**Calculated minimum direct gap and effective hole mass of crystals that contain tellurium**

For 8 crystals that contain tellurium, the table gives minimum direct gap and effective hole mass. The values come from GLLB-SC calculations that I run in GPAW. I relaxed the crystal structures beforehand with PBE+D3(BJ), a different method from the one behind these values. The mean atomic mass is not a calculated result. It follows from the formula alone.

```
crystal      structure  mean atomic mass (u)  minimum direct gap (eV)  hole mass (mₑ)
Sb2Te2ICl         P3m1                110.18                      1.1            0.67
Sb2Te2S            R3m                106.16                      0.7            0.13
MoTeSe           P-6m2                100.84                      0.8            0.73
MoTeSe          P6_3mc                100.84                      1.6            1.08
Mo2TeSe3        Pmc2_1                 92.74                      1.3            1.08
Ga2TeSe          P-6m2                 86.50                      0.5            0.14
Mo4Te3Se2S3         Pm                 85.06                      1.2            1.49
W2MoTeS5            Cm                 83.50                      1.9            0.83
```

As a rule, though not a strict one, a crystal with a larger effective hole mass also has a larger minimum direct gap. Against this tendency, Mo4Te3Se2S3 has a larger effective hole mass than W2MoTeS5 (1.49 mₑ against 0.83 mₑ) and yet a smaller minimum direct gap (1.2 eV against 1.9 eV).